This table gives calculated formation energy, mean nearest-neighbour distance and density for 15 crystals that contain tin. The method is SevenNet-l3i5, and the calculations were done in SevenNet.

\begin{tabular}{lrrrr}
\hline
crystal & structure & formation energy (eV/atom) & mean nearest-neighbour distance (Å) & density (g/cm³) \\
\hline
SnC & wurtzite & 0.74 & 2.19 & 6.7 \\
SnGeSiC & R3m & 0.34 & 2.08 & 5.2 \\
SiSn & Pmma & 0.13 & 2.51 & 4.5 \\
Si5GeSn2 & Pm & 0.13 & 2.46 & 3.9 \\
Cu3Ag3Sn2 & R3m & 0.05 & 2.75 & 9.1 \\
CuAuSn & I4/mmm & -0.10 & 2.71 & 11.1 \\
Nb6AlSn & Pm-3 & -0.18 & 2.66 & 8.0 \\
ZnAg2SnS4 & Ama2 & -0.38 & 2.42 & 4.6 \\
Zn2Sn2SeS3 & P3m1 & -0.48 & 2.51 & 4.1 \\
SnPb3S4 & Pm-3m & -0.51 & 2.98 & 6.8 \\
SrSnP & P4/nmm & -0.76 & 2.68 & 4.5 \\
Mg2SnPCl3 & P4/mmm & -1.11 & 2.70 & 3.2 \\
SrSnO3 & cubic perovskite & -2.17 & 2.23 & 6.1 \\
NaLaTiSnO6 & P4/mmm & -2.55 & 2.14 & 5.5 \\
Sr2TiSnO6 & P4/mcc & -2.67 & 2.12 & 5.6 \\
\hline
\end{tabular}

Among these crystals, SnC has the highest formation energy (0.74 eV/atom) and Sr2TiSnO6 the lowest formation energy (-2.67 eV/atom). Between the density and the formation energy, this table shows no clear connection. Taken as a group, the 3 crystals that contain oxygen have a mean formation energy of -2.46 eV/atom. The remaining crystals have a mean of -0.18 eV/atom.